For 7 crystals of space group P-42_1m, the band gap and mean nearest-neighbour distance were calculated with VASP at the SCAN level. The results are given in the table. The column for the mean atomic mass is given by the formula and does not depend on the calculations.

| crystal | band gap (eV) | mean nearest-neighbour distance (Å) | mean atomic mass (u) |
|---|---|---|---|
| WSe3 | 0.605 | 2.288 | 105.2 |
| MgBi2O6 | 0.000 | 2.061 | 59.8 |
| RuWO4 | 0.291 | 1.926 | 58.2 |
| WO3 | 1.513 | 1.789 | 58.0 |
| MgSb2O6 | 0.674 | 1.933 | 40.4 |
| MgAs2O6 | 0.647 | 1.785 | 30.0 |
| SiGeO4 | 3.713 | 1.789 | 27.5 |

- A higher mean atomic mass is, in most cases, accompanied by a larger mean nearest-neighbour distance.
- A departure from this tendency is seen for RuWO4 and MgSb2O6. Although the mean atomic mass of RuWO4 (58.2 u) is higher than that of MgSb2O6 (40.4 u), its mean nearest-neighbour distance is smaller, at 1.926 Å against 1.933 Å.
- In the series MgAs2O6 1.785 Å, MgSb2O6 1.933 Å, MgBi2O6 2.061 Å, where a single element is replaced by the next element down its group, the mean nearest-neighbour distance rises at each step.
- The extremes of the mean nearest-neighbour distance are given by WSe3 with 2.288 Å at the upper end and by MgAs2O6 with 1.785 Å at the lower end.